## Crystals that contain ruthenium: degree of spin polarisation near the Fermi level and net spin moment per atom

We calculated the degree of spin polarisation near the Fermi level and net spin moment per atom of 7 crystals that contain ruthenium with AM05, using SIESTA. The values are collected below. All calculations start from structures relaxed with PBE.

```
crystal,structure,degree of spin polarisation (%),net moment per atom (μB)
BaSrRu2O6,Imm2,15.76,0.35
Ca2TaRuO6,I4/m,85.51,0.10
CrRuCN,R3m,48.69,0.34
BaCaRu2O6,Amm2,7.36,0.35
LaTiRuSnO6,F-43m,32.53,0.07
La2AlRuO6,I4/m,82.31,0.10
Fe2NiRu,P4/mmm,24.08,1.68
```

The highest degree of spin polarisation near the Fermi level in the table belongs to Ca2TaRuO6 (85.51 %), the lowest to BaCaRu2O6 (7.36 %). There is a general tendency for the degree of spin polarisation near the Fermi level to be lower in crystals where the net spin moment per atom is larger. Ca2TaRuO6 and LaTiRuSnO6 break the pattern. Ca2TaRuO6 has the larger net spin moment per atom, 0.10 μB to 0.07 μB, but its degree of spin polarisation near the Fermi level is higher, 85.51 % to 32.53 %.